**Calculated band gap and electron affinity for films that contain tellurium**

The following table holds calculated values of the band gap and electron affinity for 8 films that contain tellurium. The calculations were done with r2SCAN in VASP 6.6.1. All structures used here had first been relaxed with PBEsol.

```
crystal              crystal structure                     film  band gap (eV)  electron affinity (eV)
MgCdTe2(110)                     I-42d                   11.4 Å            2.4                   3.392
CdHgTeS(11-20)                     R3m                    8.7 Å            1.2                   4.375
MgCdTeS(11-20)                     R3m                    6.5 Å            2.4                   3.571
Sb4Te3Se3(010)                    C2/m                    8.3 Å            1.0                   4.019
Mg5Zn5Te4Se6(11-20)                  –  10 Å, Te at the surface            2.8                   3.203
Mg3TeSeS(11-20)                   P3m1                    6.4 Å            2.9                   2.942
Sn5Te4Se(11-20)                   R-3m                    4.4 Å            1.0                   3.692
NaGaTe2(101)                    I4/mcm                   15.5 Å            0.9                   4.193
```

The largest electron affinity in the table is found for CdHgTeS(11-20) (4.375 eV), and the smallest for Mg3TeSeS(11-20) (2.942 eV). Where the band gap is larger, the electron affinity is mostly smaller.

Against this tendency, CdHgTeS(11-20) has a larger band gap than Sb4Te3Se3(010) (1.2 eV against 1.0 eV) and still a larger electron affinity (4.375 eV against 4.019 eV). The 4 crystals that contain magnesium have a mean electron affinity of 3.277 eV, and the others one of 4.070 eV.